# Table of band gaps for crystals that contain chlorine

For 10 crystals that contain chlorine I have put together the band gaps below. None of these numbers are measured. They come from WC calculations run in SIESTA. I should add that the mean atomic mass was not calculated in the runs. You get it from the formula alone.

\begin{tabular}{lrrr}
\hline
crystal & structure & mean atomic mass (u) & band gap (eV) \\
\hline
Cs2PtCl6 & Fm-3m & 74.84 & 1.82 \\
Ba3CaCl4F4 & I4mm & 55.82 & 5.58 \\
BaClF & P4/nmm & 63.93 & 5.71 \\
AgS4Cl & I4\_1/amd & 45.26 & 0.00 \\
CsLaCl4 & R-3m & 68.94 & 4.13 \\
InCdS2Cl & P2/m & 65.36 & 0.66 \\
Au2ClO3 & R-3m & 79.56 & 0.00 \\
CaHCl & P6\_3/mmc & 25.51 & 3.58 \\
CsRbSCl6 & P4\_2/mmc & 51.46 & 2.06 \\
Li2CuCl3 & P-3m1 & 30.63 & 2.61 \\
\hline
\end{tabular}

If you separate out the 3 crystals that contain sulfur, their mean band gap is 0.91 eV, compared with 3.35 eV for the rest. If you sort the crystals by band gap, the mean atomic mass jumps around without any clear trend.